The table lists the volume per atom, formation energy and band gap of 10 crystals that contain lanthanum, calculated with r2SCAN+D3(BJ) in the unnamed code.

| crystal | structure | volume per atom (Å³) | formation energy (eV/atom) | band gap (eV) |
|---|---|---|---|---|
| LaScO3 | Pnma | 13.20 | −3.89 | 4.5 |
| La2Si2O7 | P2_1/m | 14.66 | −3.50 | 5.5 |
| LaYI2O2 | Imma | 25.18 | −3.19 | 4.1 |
| LaGaO3 | Imma | 11.68 | −3.02 | 4.3 |
| La4S3N2 | Pnnm | 23.30 | −2.29 | 1.4 |
| LaTe2 | P4/nmm | 31.73 | −1.65 | 0.0 |
| LaTe2 | Pa-3 | 38.82 | −1.25 | 0.0 |
| LaTe2 | P6_3/mmc | 37.73 | −1.24 | 0.0 |
| LaAg2 | P6/mmm | 23.93 | −0.27 | 0.0 |
| La3Ti3Al2C2 | P4mm | 19.77 | −0.24 | 0.0 |

The formation energy is highest for La3Ti3Al2C2 (−0.24 eV/atom) and lowest for LaScO3 (−3.89 eV/atom). Where the band gap is larger, the formation energy is mostly lower. One exception: La2Si2O7 has a larger band gap than LaScO3 (5.5 eV against 4.5 eV), while its formation energy is higher (−3.50 eV/atom against −3.89 eV/atom). The formation energy averages −3.40 eV/atom over the 4 crystals that contain oxygen and −1.16 eV/atom over all others.